Ionisation energy, electron affinity and minimum direct gap of films with (11-20) faces

The following table covers 9 films with (11-20) faces and gives their ionisation energy, electron affinity and minimum direct gap as calculated with TPSS in VASP 6.6.1. The crystal structures come from an earlier relaxation with PBEsol.

<table>
<tr><th>crystal</th><th>crystal structure</th><th>film</th><th>ionisation energy (eV)</th><th>electron affinity (eV)</th><th>minimum direct gap (eV)</th></tr>
<tr><td>BN(11-20)</td><td>wurtzite</td><td>12.7 Å</td><td>6.66</td><td>2.50</td><td>4.433</td></tr>
<tr><td>AlGaO3(11-20)</td><td>R3m</td><td>10.8 Å</td><td>6.78</td><td>4.32</td><td>2.548</td></tr>
<tr><td>Ag2IBr(11-20)</td><td>R3m</td><td>8.9 Å</td><td>5.91</td><td>4.01</td><td>1.904</td></tr>
<tr><td>Cd3TeSe2(11-20)</td><td>P3m1</td><td>8.8 Å</td><td>5.55</td><td>4.03</td><td>1.526</td></tr>
<tr><td>AlGaIn3As5(11-20)</td><td>R3m</td><td>8.4 Å</td><td>5.03</td><td>3.87</td><td>1.239</td></tr>
<tr><td>Al3AsP2(11-20)</td><td>P3m1</td><td>9.8 Å</td><td>5.62</td><td>4.68</td><td>1.090</td></tr>
<tr><td>RbKPtC2(11-20)</td><td>–</td><td>10 Å, Rb at the surface</td><td>1.84</td><td>1.07</td><td>0.773</td></tr>
<tr><td>K2PtC2(11-20)</td><td>–</td><td>10 Å, K at the surface</td><td>2.12</td><td>1.48</td><td>0.644</td></tr>
<tr><td>KNaPtC2(11-20)</td><td>–</td><td>10 Å, Na at the surface</td><td>3.08</td><td>2.77</td><td>0.312</td></tr>
</table>

Crystals with a higher ionisation energy mostly have a larger minimum direct gap as well. The trend fails for KNaPtC2(11-20) against RbKPtC2(11-20): KNaPtC2(11-20) leads in ionisation energy (3.08 eV against 1.84 eV), but its minimum direct gap is smaller (0.312 eV against 0.773 eV).